### Crystals of space group Fm-3m: elastic constant C11, lattice parameter a and shear modulus

Table contents: elastic constant C11, lattice parameter a and shear modulus of 9 crystals of space group Fm-3m, from GFN1-xTB calculations performed with tblite.

| crystal | C11 (GPa) | a (Å) | shear modulus (GPa) |
|---|---|---|---|
| ZnAg6Cl8 | 88.41 | 11.0446 | 13 |
| MgAg6Cl8 | 91.79 | 10.9983 | 13 |
| Pt7Sn | 235.12 | 8.1057 | 13 |
| AlPd7 | 155.56 | 7.8998 | 21 |
| Ir7W | 373.36 | 7.8754 | 128 |
| TiIr7 | 331.72 | 7.8220 | 133 |
| Rh7W | 328.08 | 7.7275 | 102 |
| TiRh7 | 288.93 | 7.6830 | 104 |
| Rh7Sn | 311.01 | 7.6433 | 104 |

The data show a general trend of elastic constant C11 rising with shear modulus. TiRh7 deviates from this trend: its shear modulus (104 GPa) exceeds that of Rh7W (102 GPa), yet its elastic constant C11 (288.93 GPa) is lower than that of Rh7W (328.08 GPa). The 3 crystals that contain rhodium have a mean shear modulus of 103 GPa, against 54 GPa for the remainder.